For 13 crystals of space group P2/m, the volume per atom and effective electron mass were calculated with r2SCAN, using VASP. The results are gathered in the table below.

| crystal | volume per atom (Å³) | electron mass (mₑ) |
|---|---|---|
| NaSbTeSe | 28.9 | 0.18 |
| InCdS2Cl | 24.3 | 0.22 |
| ScCdS2Cl | 23.3 | 0.34 |
| GaCdS2Cl | 23.2 | 0.23 |
| AlCdS2Cl | 22.9 | 0.28 |
| Mg2ZnCd3S6 | 19.3 | 0.23 |
| LaYCu2O4 | 16.7 | 0.67 |
| Y3Sc2GaN6 | 13.0 | 0.30 |
| Zr3SiO8 | 11.6 | 0.73 |
| Sc2AlInN4 | 11.0 | 0.53 |
| Mg4GeSnO8 | 10.4 | 0.34 |
| ScAl2GaN4 | 9.4 | 0.31 |
| Mg7ZnO8 | 9.3 | 0.38 |

Of all the crystals listed, Zr3SiO8 has the largest effective electron mass, at 0.73 mₑ. The smallest effective electron mass belongs to NaSbTeSe, at 0.18 mₑ. The volume per atom and the effective electron mass tend to move in opposite directions: where the volume per atom is larger, the effective electron mass is mostly smaller. We should not read too much into this tendency. For LaYCu2O4 the volume per atom is 16.7 Å³ and for ScAl2GaN4 it is 9.4 Å³, so LaYCu2O4 has the larger volume per atom. Its effective electron mass, however, is larger, at 0.67 mₑ against 0.31 mₑ. Likewise, ScCdS2Cl has a larger volume per atom than Mg2ZnCd3S6 (23.3 Å³ and 19.3 Å³), and still its effective electron mass is larger, at 0.34 mₑ for ScCdS2Cl and 0.23 mₑ for Mg2ZnCd3S6. If we take the 4 crystals that contain oxygen, their mean effective electron mass is 0.53 mₑ. For the remaining crystals it is 0.29 mₑ.